### Table of maximum atomic spin moment, maximum shift of a host atom and maximum gap near the Fermi level for lithium interstitials in crystals that contain oxygen

For 11 lithium interstitials in crystals that contain oxygen, the maximum atomic spin moment, maximum shift of a host atom and maximum gap near the Fermi level were calculated with PBE, using VASP, and are given below.

\begin{tabular}{lrrrrr}
\hline
crystal & crystal structure & defect & max. spin moment of an atom (μB) & max. shift of a host atom (Å) & max. gap near the Fermi level (eV) \\
\hline
TiSiN2O & Cc & Li interstitial, cell of 31 atoms & 0.29 & 0.30 & 2.42 \\
MgCO3 & R-3c & Li interstitial, cell of 41 atoms & 0.36 & 0.40 & 2.90 \\
Cr3FeO6 & R3 & Li interstitial, cell of 41 atoms & 3.73 & 0.18 & 0.36 \\
MgHfTa2O8 & P2 & Li interstitial, cell of 25 atoms & 0.19 & 0.16 & 3.77 \\
Li2CuO2 & Immm & Li interstitial, cell of 26 atoms & 0.48 & 0.26 & 0.63 \\
ZrHf2TiO8 & Cmm2 & Li interstitial, cell of 25 atoms & 0.42 & 0.16 & 2.78 \\
YAlO3 & R3 & Li interstitial, cell of 41 atoms & 0.26 & 0.21 & 3.64 \\
Zr3HfO8 & Amm2 & Li interstitial, cell of 25 atoms & 0.14 & 0.27 & 3.62 \\
LiO & P6\_3/mmc & Li interstitial, cell of 33 atoms & 0.39 & 0.98 & 1.18 \\
Zr2HfTiO8 & Pm & Li interstitial, cell of 25 atoms & 0.68 & 0.22 & 3.26 \\
Si3GeO8 & C2 & Li interstitial, cell of 25 atoms & 0.27 & 0.31 & 3.04 \\
\hline
\end{tabular}

In this set of crystals, the maximum gap near the Fermi level gave no clear indication of the maximum shift of a host atom.